Table of calculated mean nearest-neighbour distance, band gap and density for crystals that contain cadmium

For 17 crystals that contain cadmium, the mean nearest-neighbour distance, band gap and density were calculated with PBE using VASP. The results are collected in the following table. Unlike the other columns, the mean atomic mass is derived from the formula alone and was not calculated.

| crystal | structure | mean nearest-neighbour distance (Å) | mean atomic mass (u) | band gap (eV) | density (g/cm³) |
|---|---|---|---|---|---|
| Mg8ZnCdO10 | C2/m | 2.10 | 27 | 2.62 | 4.37 |
| RbKCd2Cl6 | P4/mmm | 2.85 | 56 | 1.77 | 3.19 |
| Y2CdS4 | spinel | 2.63 | 60 | 1.12 | 3.86 |
| Mg2ZnCd3O6 | Cm | 2.05 | 46 | 0.72 | 5.23 |
| Zn2Cd3Te5 | Imm2 | 2.75 | 111 | 0.68 | 5.50 |
| CdSb2 | Pna2_1 | 2.84 | 119 | 0.55 | 5.30 |
| CdS | P3_121 | 2.59 | 72 | 0.48 | 5.17 |
| BeCd3Te2Se2 | P3m1 | 2.61 | 95 | 0.40 | 5.33 |
| MnCdS2 | P-3m1 | 2.65 | 58 | 0.32 | 4.97 |
| CdHgS2 | Pmn2_1 | 2.58 | 94 | 0.23 | 5.89 |
| Zn6CdTe5Se2 | R3m | 2.61 | 93 | 0.19 | 5.37 |
| Zn4CdTeS4 | R3m | 2.41 | 63 | 0.00 | 4.53 |
| ZnCdO2 | R-3m | 2.24 | 52 | 0.00 | 7.33 |
| LaGaCd | P-6m2 | 2.97 | 107 | 0.00 | 6.88 |
| CdRuSbP | R3m | 2.40 | 92 | 0.00 | 6.47 |
| Cd2Bi | cubic Laves | 3.20 | 145 | 0.00 | 9.21 |
| Mg4CdAg5 | P4/mmm | 2.88 | 75 | 0.00 | 6.65 |

Averaged over the 3 crystals that contain magnesium, the band gap is 1.11 eV. For the others, the average is 0.41 eV. Crystals with a larger band gap tend to have a lower density, although the relation is not strict. The tendency does not hold for Zn2Cd3Te5 and Zn4CdTeS4: with 0.68 eV the band gap of Zn2Cd3Te5 is larger than the 0.00 eV of Zn4CdTeS4, while the density of Zn2Cd3Te5, 5.50 g/cm³, is higher than that of Zn4CdTeS4, 4.53 g/cm³.

Band gaps calculated with PBE are usually smaller than measured ones.